Here we collect calculated densities for 8 crystals of space group P1 that contain selenium. The calculations used PBE and were run in VASP 6.6.1. The mean atomic mass in the table is not a result of the calculations. It follows directly from the formula.

| crystal | mean atomic mass (u) | density (g/cm³) |
|---|---|---|
| PbSe | 143 | 7.4 |
| PrYSe3 | 93 | 4.3 |
| HgPtSeF3 | 89 | 7.1 |
| Sn4SeS3 | 81 | 5.0 |
| TiGeSe4 | 73 | 4.7 |
| MgSe | 52 | 3.2 |
| Mg4Se | 35 | 2.2 |
| Be2Se | 32 | 3.6 |

- Looking at the density column, the largest value is 7.4 g/cm³ for PbSe and the smallest is 2.2 g/cm³ for Mg4Se.
- Crystals with a higher mean atomic mass mostly have a higher density as well, though this is a tendency and not a strict rule.
- Compare PrYSe3 with Sn4SeS3. Although PrYSe3 has the higher mean atomic mass (93 u versus 81 u), its density of 4.3 g/cm³ is lower than the 5.0 g/cm³ of Sn4SeS3.
- Even though its atoms are heavier, PrYSe3 ends up less dense than Sn4SeS3. The reason is that each atom in PrYSe3 takes up more room, 36.21 Å³ compared with 26.97 Å³.